For 6 crystals that contain gold, the volume per atom, net spin moment per atom and formation energy were calculated with rev-vdW-DF2 in VASP. The values are given below.

```
crystal,volume per atom (Å³),net moment per atom (μB),formation energy (eV/atom)
CoAuSn4 (C2/m),22.2,0.087,0.0440
FeAuSO (R3m),14.7,0.504,-0.4668
LiAuReCl6 (R3),22.4,0.333,-0.8414
LiAuMoCl6 (R3),22.4,0.222,-0.9972
AgAuReCl6 (R3),22.9,0.333,-0.5246
CuAuReCl6 (R3),22.3,0.333,-0.5201
```

The formation energy ranges from -0.9972 eV/atom for LiAuMoCl6 to 0.0440 eV/atom for CoAuSn4. A tendency is seen for the volume per atom to be smaller in crystals whose formation energy is higher. Against the tendency, the volume per atom of AgAuReCl6 is larger than that of LiAuMoCl6 (22.9 Å³ against 22.4 Å³), although AgAuReCl6 has the higher formation energy (-0.5246 eV/atom against -0.9972 eV/atom).